### Crystals that contain tantalum: Poisson's ratio, Young's modulus and density

The table below lists Poisson's ratio, Young's modulus and density for 17 crystals that contain tantalum, calculated with EAM in LAMMPS.

| crystal | Poisson's ratio | Young's modulus (GPa) | density (g/cm³) |
|---|---|---|---|
| TaW3 (P2/m) | 0.2969 | 338.5 | 18.66 |
| TaW3 (P4_2/mmc) | 0.3005 | 287.9 | 17.82 |
| Ta5W4Mo (P4/mmm) | 0.3157 | 262.3 | 17.20 |
| Ta2W3Mo (Cmm2) | 0.3097 | 295.4 | 16.98 |
| Ta2W2Mo (Cm) | 0.3092 | 284.5 | 16.54 |
| Ta4NiPt (I422) | 0.3616 | 141.6 | 16.25 |
| TaAgW2 (Cmm2) | 0.3250 | 204.0 | 16.01 |
| Ta8Ni3Pt (Ibam) | 0.3556 | 147.3 | 15.73 |
| Ta8Ni3Pt (I4_122) | 0.3591 | 141.5 | 15.71 |
| Ta3WMo2 (Amm2) | 0.3213 | 251.7 | 15.20 |
| Ta8Co3Ni (P422) | 0.3615 | 134.7 | 14.88 |
| Ta2Co (I4/mcm) | 0.3617 | 134.0 | 14.81 |
| Ta4Co7Ni (C2/m) | 0.3339 | 188.9 | 12.74 |
| Ta5Co11 (P4mm) | 0.3449 | 210.8 | 12.72 |
| TaFe3 (Fm-3m) | 0.3534 | 192.7 | 11.97 |
| TiTaCo2 (P4/mmm) | 0.3587 | 122.8 | 10.26 |
| TiTaCu (P4/nmm) | 0.3333 | 106.5 | 10.01 |

The density is highest for TaW3 (P2/m), with 18.66 g/cm³, and lowest for TiTaCu, with 10.01 g/cm³. On the whole, the Young's modulus rises with the density: where the density is higher, the Young's modulus is mostly higher too. Compare Ta4NiPt and Ta5Co11: density 16.25 g/cm³ and 12.72 g/cm³, Young's modulus 141.6 GPa and 210.8 GPa. Here the crystal with the higher density has the lower Young's modulus, against the trend. Although Ta2W2Mo and Ta4NiPt share nearly the same density (16.54 g/cm³, 16.25 g/cm³), they differ clearly in Young's modulus (284.5 GPa, 141.6 GPa).